## Point defects in crystals that contain aluminium: calculated outward shift of the neighbours, defect formation energy and maximum shift of a host atom

The table that follows reports the outward shift of the neighbours, defect formation energy and maximum shift of a host atom of 15 point defects in crystals that contain aluminium, each calculated with PET-OMAD-S+D3(BJ) in UPET.

| crystal | crystal structure | defect | mean outward shift of neighbours (Å) | defect formation energy (eV) | max. shift of a host atom (Å) |
|---|---|---|---|---|---|
| Al2In3As2P3 | Cm | In vacancy (site 1 of 3), cell of 29 atoms | −0.478 | 3.5 | 0.59 |
| Al4SbAs2P | Pm | Al vacancy (next to 3 As and 1 Sb), cell of 31 atoms | −0.342 | 2.7 | 0.83 |
| AlGa2AsP2 | Cm | Ga vacancy (next to 2 As and 2 P), cell of 35 atoms | −0.312 | 3.8 | 0.38 |
| AlGa6P4N3 | R3m | P vacancy (site 1 of 4), cell of 41 atoms | −0.281 | 1.5 | 0.40 |
| Al4SbP3 | Cm | Al vacancy (site 4 of 4), cell of 31 atoms | −0.209 | 4.2 | 0.28 |
| Al2GaInSe6 | R3 | Se vacancy (site 1 of 2), cell of 29 atoms | −0.134 | 2.3 | 1.33 |
| InAlSb2 | I-42d | Al-on-Sb antisite, cell of 32 atoms | −0.124 | 2.2 | 0.24 |
| AlAs | Pa-3 | Al vacancy, cell of 31 atoms | −0.102 | 2.6 | 0.37 |
| AlIn5As6 | Cm | As-on-In antisite (site 1 of 5), cell of 36 atoms | −0.078 | 1.5 | 0.10 |
| Al3Ga2Sb5 | R3m | Ga-on-Al antisite (site 1 of 3), cell of 30 atoms | −0.013 | −0.1 | 0.01 |
| Ga3AlAs4 | P3m1 | Al-on-Ga antisite (site 1 of 3), cell of 32 atoms | 0.002 | −0.2 | 0.00 |
| AlGaInSb3 | P3m1 | Al-on-Ga antisite, cell of 24 atoms | 0.009 | 0.1 | 0.01 |
| AlGa2InO6 | R3 | Ga-on-Al antisite, cell of 40 atoms | 0.051 | 2.9 | 0.06 |
| AlGaInP3 | Imm2 | In-on-Ga antisite, cell of 30 atoms | 0.150 | 0.4 | 0.16 |
| Al6As3PN2 | P31m | P-on-N antisite, cell of 36 atoms | 0.327 | 1.0 | 0.35 |

The outward shift of the neighbours and the maximum shift of a host atom largely run against each other, so a larger outward shift of the neighbours mostly comes with a smaller maximum shift of a host atom. An exception is the P-on-N antisite in Al6As3PN2: its outward shift of the neighbours is larger than that of the Ga-on-Al antisite in Al3Ga2Sb5 (0.327 Å against −0.013 Å), yet its maximum shift of a host atom is larger (0.35 Å against 0.01 Å). The values of the maximum shift of a host atom span from 0.00 Å, found for the Al-on-Ga antisite in Ga3AlAs4, to 1.33 Å, found for the Se vacancy in Al2GaInSe6. Energies of the neutral defects are given relative to the pure elements, with which atoms are exchanged.